Work function, surface energy and density of states near the Fermi level for a set of films with (001) faces

Set out below are the work function, surface energy and density of states near the Fermi level of 16 films with (001) faces. Every value was calculated with VASP, using PBEsol.

```
crystal	crystal structure	film	work function (eV)	surface energy (J/m²)	DOS within 0.2 eV of the Fermi level (states/eV per atom)
CrB(001)	Cmcm	21.7 Å	4.8	4.321	0.70
Ta2NbV2C5(001)	Immm	7.7 Å	4.2	3.768	0.52
Nb(001)	bcc	9.8 Å	3.7	2.595	1.03
MoSi(001)	P2_13	7.3 Å	4.3	2.467	0.75
MoGe2(001)	Pnma	12.8 Å	4.0	2.432	0.37
WO2(001)	rutile	4.0 Å	3.2	1.989	0.28
ZrTa2C3(001)	I4/mmm	13.5 Å	3.8	1.861	0.34
TaSb2(001)	C2/m	14.3 Å	4.7	1.823	0.42
Ni2SiGe(001)	P2_1/m	17.0 Å	4.5	1.637	0.35
Pt2SiGe(001)	P2_1/c	7.3 Å	4.9	1.480	0.36
CuAgSn(001)	I4/mmm	13.3 Å	4.5	0.881	0.45
Al2GaAs3(001)	Immm	11.2 Å	4.7	0.845	0.39
PtAs2(001)	C2/m	16.6 Å	4.7	0.832	0.41
MnO(001)	rock salt	17.4 Å	3.0	0.633	0.48
In(001)	I4/mmm	4.5 Å	4.1	0.576	0.70
InP(001)	rock salt	8.2 Å	4.9	0.519	0.57
```

Within this table, the work function and the surface energy show no clear relation to one another.